This table covers 11 crystals of two elements. Their Young's modulus, heat capacity at 300 K and maximum zone-centre phonon frequency without LO shift were calculated with PBEsol using VASP.

| crystal | structure | Young's modulus (GPa) | isobaric heat capacity at 300 K (J/(K·mol of atoms)) | max. phonon at Γ, no LO shift (cm⁻¹) |
|---|---|---|---|---|
| NbC | NiAs type | 390.32 | 18.83 | 608 |
| NbP2 | C2/m | 271.36 | 21.41 | 436 |
| TiN | zinc blende | 225.60 | 18.71 | 568 |
| TaSb2 | C2/m | 193.20 | 24.29 | 230 |
| TiCu | Pnma | 125.34 | 24.66 | 282 |
| CuSn | NiAs type | 103.55 | 24.94 | 237 |
| Li3Sb | Fm-3m | 65.84 | 22.86 | 344 |
| SiS2 | Cc | 41.40 | 20.70 | 559 |
| BaMg2 | P6_3/mmc | 35.95 | 25.39 | 227 |
| GeO2 | Cc | 31.17 | 17.93 | 964 |
| BaO | zinc blende | 27.67 | 22.81 | 270 |

Between GeO2, at 17.93 J/(K·mol of atoms), and BaMg2, at 25.39 J/(K·mol of atoms), lie all other heat capacities at 300 K of the table. In most cases, a crystal whose maximum zone-centre phonon frequency without LO shift is higher has a lower heat capacity at 300 K. Against the trend, NbC combines a higher maximum zone-centre phonon frequency without LO shift than TiN (608 cm⁻¹ versus 568 cm⁻¹) with a higher heat capacity at 300 K (18.83 J/(K·mol of atoms) versus 18.71 J/(K·mol of atoms)).